## Effective hole mass, minimum direct gap and effective electron mass computed for a set of crystals that contain tellurium

The table lists effective hole mass, minimum direct gap and effective electron mass for 7 crystals that contain tellurium, calculated with PBE+D3 in GPAW. The crystal structures used here had been relaxed beforehand with PBE. The mean atomic mass depends only on the formula of a crystal and is therefore not part of the calculated results. It should be kept in mind that these calculations say nothing about whether each crystal can actually be made. Some of them are known only on paper.

```json
[
  {"crystal": "ZnCd2TeSe2 (P3m1)", "mean atomic mass (u)": 96, "hole mass (mₑ)": 0.16, "minimum direct gap (eV)": 0.526, "electron mass (mₑ)": 0.1},
  {"crystal": "KNaTe2H2 (Pm)", "mean atomic mass (u)": 53, "hole mass (mₑ)": 0.65, "minimum direct gap (eV)": 2.168, "electron mass (mₑ)": 0.3},
  {"crystal": "MgZnCdTe3 (P3m1)", "mean atomic mass (u)": 97, "hole mass (mₑ)": 0.23, "minimum direct gap (eV)": 0.903, "electron mass (mₑ)": 0.1},
  {"crystal": "CsKTe3 (Cmc2_1)", "mean atomic mass (u)": 111, "hole mass (mₑ)": 0.97, "minimum direct gap (eV)": 0.519, "electron mass (mₑ)": 0.6},
  {"crystal": "Zn2Cd4Te3Se3 (Cm)", "mean atomic mass (u)": 100, "hole mass (mₑ)": 0.16, "minimum direct gap (eV)": 0.467, "electron mass (mₑ)": 0.1},
  {"crystal": "Li2CuTeS3I (Cm)", "mean atomic mass (u)": 54, "hole mass (mₑ)": 0.78, "minimum direct gap (eV)": 1.224, "electron mass (mₑ)": 0.4},
  {"crystal": "MgCd2TeSe2 (P3m1)", "mean atomic mass (u)": 89, "hole mass (mₑ)": 0.27, "minimum direct gap (eV)": 0.690, "electron mass (mₑ)": 0.1}
]
```

The largest minimum direct gap in the table belongs to KNaTe2H2 (2.168 eV), the smallest to Zn2Cd4Te3Se3 (0.467 eV). As a rule, though not without exceptions, the minimum direct gap is smaller for crystals whose mean atomic mass is higher. A departure from this pattern is seen for MgZnCdTe3 and ZnCd2TeSe2. Their mean atomic masses are 97 u and 96 u, so MgZnCdTe3 has the higher mean atomic mass, but the minimum direct gaps are 0.903 eV and 0.526 eV, so the minimum direct gap of MgZnCdTe3 is larger. Of the crystals in the table, 4 contain cadmium. Their mean minimum direct gap is 0.646 eV, against 1.304 eV for the others.